### Calculated Poisson's ratio, bulk modulus, mean nearest-neighbour distance and shear modulus for crystals that contain silver

The table lists the Poisson's ratio, bulk modulus, mean nearest-neighbour distance and shear modulus of 10 crystals that contain silver, calculated with PET-OMAD-S in UPET.

| crystal | Poisson's ratio | bulk modulus (GPa) | mean nearest-neighbour distance (Å) | shear modulus (GPa) |
|---|---|---|---|---|
| Sc3Ag2Ir (P-3m1) | 0.3323 | 112.7 | 2.82 | 42.6 |
| Ta2Ag (Fmmm) | 0.3819 | 165.7 | 2.79 | 42.5 |
| Al3Ag (R-3m) | 0.3210 | 88.3 | 2.79 | 35.9 |
| ScAlAg2 (Heusler) | 0.3634 | 97.1 | 2.82 | 29.2 |
| Ag3Bi (Cu3Au type) | 0.3714 | 82.2 | 3.03 | 23.1 |
| Ag2Bi (R-3m) | 0.3827 | 76.3 | 2.89 | 19.4 |
| Mg4Ag3AuSb4 (P-43m) | 0.3813 | 63.6 | 2.78 | 16.4 |
| Na2AgSn (F-43m) | 0.3078 | 36.3 | 3.04 | 16.0 |
| MgAgBi (half-Heusler) | 0.3750 | 53.0 | 2.87 | 14.4 |
| LaAg (CsCl type) | 0.4254 | 55.7 | 3.26 | 8.7 |

- Na2AgSn shows the lowest bulk modulus, 36.3 GPa, and Ta2Ag the highest, 165.7 GPa.
- A higher bulk modulus tends to go with a higher shear modulus.
- LaAg and Na2AgSn go against this tendency: LaAg has the higher bulk modulus (55.7 GPa against 36.3 GPa), yet its shear modulus is lower (8.7 GPa against 16.0 GPa).